Calculated values only: net spin moment per atom, degree of spin polarisation near the Fermi level and density of states near the Fermi level of 7 crystals that contain cobalt, obtained with FLEUR at the PBE level. Relaxation of the structures was done separately, with PBEsol, before the runs listed here.

```
crystal             net moment per atom (μB)  degree of spin polarisation (%)  DOS within 0.2 eV of the Fermi level (states/eV per atom)
CoCu2Ag (P-6m2)                         0.42                             48.7                                                       0.66
Co2Ni2SiGe (P-6m2)                      0.10                             15.1                                                       0.67
FeCo2Cu (P4/mmm)                        1.48                             50.2                                                       0.69
Co3Cu3Pt2 (P4mm)                        0.72                             53.8                                                       0.87
CoNiCuSn (F-43m)                        0.13                             27.9                                                       0.87
Fe5Co4Pd (P4/m)                         2.11                             69.1                                                       0.91
Co2Ni2Pt (R-3m)                         1.03                             73.2                                                       1.20
```

Crystals with a higher degree of spin polarisation near the Fermi level mostly have a larger net spin moment per atom as well, though not in every case. Compare Co3Cu3Pt2 with FeCo2Cu. The degree of spin polarisation near the Fermi level of Co3Cu3Pt2 is 53.8 %, that of FeCo2Cu 50.2 %, and yet the net spin moment per atom of Co3Cu3Pt2 (0.72 μB) is smaller than that of FeCo2Cu (1.48 μB). The 3 crystals that contain nickel have a mean net spin moment per atom of 0.42 μB. The others average 1.18 μB.